# Crystals of four elements: transverse speed of sound, effective electron mass and longitudinal speed of sound

The following values of transverse speed of sound, effective electron mass and longitudinal speed of sound were calculated for 9 crystals of four elements with LDA, using CP2K 2026.2.

```
crystal            transverse speed of sound (km/s)  electron mass (mₑ)  longitudinal speed of sound (km/s)
BPS2O2 (C2)                                    4.23               0.574                                6.75
Al2BAs2P (I-4m2)                               3.97               0.362                                6.82
TiCd2SnO6 (R3)                                 2.73               0.338                                5.84
Al3Ga2InP6 (P31m)                              3.67               0.298                                6.53
Al2Ga2SbP3 (Pm)                                3.45               0.254                                6.01
YInAg2Se4 (I-4)                                1.15               0.179                                3.50
Al2GaInS6 (R3)                                 3.36               0.151                                6.30
Al2InAs2P (I-4m2)                              3.03               0.111                                5.46
As4Te4SeS (P2/m)                               2.06               0.085                                3.52
```

The effective electron mass ranges from 0.085 mₑ for As4Te4SeS to 0.574 mₑ for BPS2O2. Crystals with a higher longitudinal speed of sound tend to have a larger effective electron mass. The tendency does not hold for Al2GaInS6 and TiCd2SnO6. The longitudinal speed of sound of Al2GaInS6 is higher, 6.30 km/s against 5.84 km/s, but its effective electron mass, 0.151 mₑ, is smaller than that of TiCd2SnO6, 0.338 mₑ. Crystals that contain indium, 4 in number, average an effective electron mass of 0.185 mₑ. The rest average 0.323 mₑ. BPS2O2 and Al2BAs2P have nearly the same longitudinal speed of sound (6.75 km/s and 6.82 km/s), but their effective electron mass differs clearly: 0.574 mₑ against 0.362 mₑ.